Below are 9 films with (001) faces that contain indium with their mean nearest-neighbour distance and surface energy. All values are calculated: PET-MAD-S 1.6, run in UPET.

```
crystal	crystal structure	film	mean nearest-neighbour distance (Å)	surface energy (J/m²)
Sc2InN3(001)	Immm	9.6 Å	2.142	2.80
GaInS3(001)	C2/m	14.0 Å	2.346	0.81
Ca3In2As4(001)	Pnnm	6.5 Å	2.743	0.94
InAs(001)	rock salt	8.5 Å	2.779	0.42
YInN2(001)	I4_1/amd	4.6 Å	2.273	1.08
In(001)	I4/mmm	11.4 Å	3.317	0.43
ScInN2(001)	I4_1/amd	4.5 Å	2.202	1.11
InN(001)	rock salt	9.3 Å	2.309	0.95
GaInO3(001)	C2/m	11.8 Å	1.888	1.58
```

A higher surface energy tends to go with a smaller mean nearest-neighbour distance, though not in every case. Compare Sc2InN3(001) and GaInO3(001). The surface energy of Sc2InN3(001) is higher (2.80 J/m² against 1.58 J/m²), but its mean nearest-neighbour distance, 2.142 Å, is larger than that of GaInO3(001), 1.888 Å. Of all entries, In(001) has the largest mean nearest-neighbour distance (3.317 Å) and GaInO3(001) the smallest (1.888 Å).